**Formation energy and density of crystals of space group Amm2 that contain germanium**

The formation energy and density of 14 crystals of space group Amm2 that contain germanium were calculated with PBE in VASP 6.6.1 and are gathered in the table that follows. Unlike the other columns, the mean atomic mass comes from the formula alone and not from the calculations.

\begin{tabular}{lrrr}
\hline
crystal & mean atomic mass (u) & formation energy (eV/atom) & density (g/cm³) \\
\hline
Ni2Pt4Ge3 & 124 & -0.31 & 13.793 \\
Ti2TaRu3Ge3 & 89 & -0.52 & 9.585 \\
W2Si3Ge & 87 & -0.21 & 10.288 \\
WMoSi2Ge2 & 80 & -0.20 & 9.174 \\
ZrHfCo4Si3Ge & 66 & -0.70 & 7.999 \\
Mn3Co3Ge2 & 61 & -0.07 & 8.596 \\
HfGeO3 & 60 & -2.43 & 7.030 \\
V2SiGe3 & 58 & -0.18 & 6.706 \\
ZrGeS3O & 46 & -1.00 & 4.027 \\
NbInGe2O6 & 45 & -1.73 & 5.047 \\
Si5GeSnC & 43 & 0.39 & 3.876 \\
ZrGeO3 & 42 & -2.35 & 4.837 \\
Al13Co2Ge & 34 & -0.01 & 3.617 \\
TiGeO3 & 34 & -2.20 & 4.424 \\
\hline
\end{tabular}

Of the crystals in the table, Ni2Pt4Ge3 has the highest density, at 13.793 g/cm³, and Al13Co2Ge has the lowest, at 3.617 g/cm³. Crystals with a higher mean atomic mass tend to have a higher density as well, though the trend is not strict.

Compare ZrGeS3O with ZrGeO3. The former has the higher mean atomic mass, 46 u against 42 u, but its density is lower, 4.027 g/cm³ against 4.837 g/cm³. ZrGeS3O is less dense than ZrGeO3 despite its heavier atoms, and the reason is the room each atom takes up: 19.0 Å³ against 14.5 Å³. Taking only the 5 crystals that contain oxygen, the density averages 5.073 g/cm³, whereas the others average 8.182 g/cm³.